For 15 crystals of space group P3m1, the table gives the mean nearest-neighbour distance and density of states near the Fermi level. These are calculated values, obtained with PBE in GPAW. The mean atomic mass column is read off the formula of each crystal and was not calculated.

```
crystal,mean atomic mass (u),mean nearest-neighbour distance (Å),DOS within 0.2 eV of the Fermi level (states/eV per atom)
Cs5Ag3,123.5,3.66,0.692
Ga2InBi3,146.9,2.82,0.127
Ge3Sn4Pb,112.5,2.71,0.153
NiCuSn3,95.7,2.69,0.490
NiCu2AuSn4,107.2,2.63,0.342
GaIn2SbAs2,95.2,2.62,0.074
NiPtRu2,114.0,2.59,1.346
InAuS2,94.0,2.49,0.187
Nb3Al2WC2,67.6,2.33,0.381
TaSiSnC,84.9,2.22,0.729
TaMoCN,75.7,2.20,0.280
Si2Sn3C3,56.0,2.08,0.253
TaVN2,65.0,1.95,0.465
MoSi2C3,31.4,1.92,0.245
VSi3C4,22.9,1.91,0.238
```

The mean nearest-neighbour distance is largest for Cs5Ag3, at 3.66 Å, and smallest for VSi3C4, at 1.91 Å. If we compare two crystals, the one with the larger mean nearest-neighbour distance will in most cases also have the higher mean atomic mass. One exception: NiCuSn3 has a larger mean nearest-neighbour distance than NiPtRu2 (2.69 Å against 2.59 Å), while its mean atomic mass is lower (95.7 u against 114.0 u).